Calculated densities of states near the Fermi level of crystals that contain nitrogen

This table contains densities of states near the Fermi level of 11 crystals that contain nitrogen, computed at the rSCAN level with GPAW 26.7.0. The calculations were performed on structures relaxed in advance with PBE. The mean atomic mass was obtained from the formula, not from the calculations.

```
crystal,structure,mean atomic mass (u),DOS within 0.2 eV of the Fermi level (states/eV per atom)
WN,rock salt,98.92,0.64
WN,WC type,98.92,0.51
WN,wurtzite,98.92,0.68
WN,NiAs type,98.92,0.39
HfN,rock salt,96.25,0.30
W3MoN4,P3m1,87.94,0.63
Hf2CrN3,P-3m1,75.17,0.29
MoN,WC type,54.98,0.55
ZrNbCN,P4/mmm,52.54,0.36
Ga2PN,P3m1,46.11,0.06
B4SbN3,P-43m,25.88,0.07
```

The highest density of states near the Fermi level in the table is found for WN (wurtzite) (0.68 states/eV per atom), the lowest for Ga2PN (0.06 states/eV per atom). Crystals with a higher density of states near the Fermi level mostly have a higher mean atomic mass as well.

Not all crystals follow this pattern. For W3MoN4, the density of states near the Fermi level is 0.63 states/eV per atom and thus higher than the 0.39 states/eV per atom of WN (NiAs type), while the mean atomic mass of W3MoN4 (87.94 u) is lower than that of WN (NiAs type) (98.92 u). A further exception is given by MoN and HfN: the density of states near the Fermi level of MoN is higher (0.55 states/eV per atom against 0.30 states/eV per atom), yet its mean atomic mass is lower (54.98 u against 96.25 u). A mean density of states near the Fermi level of 0.57 states/eV per atom is found for the 5 crystals that contain tungsten. For the others, the mean is 0.27 states/eV per atom.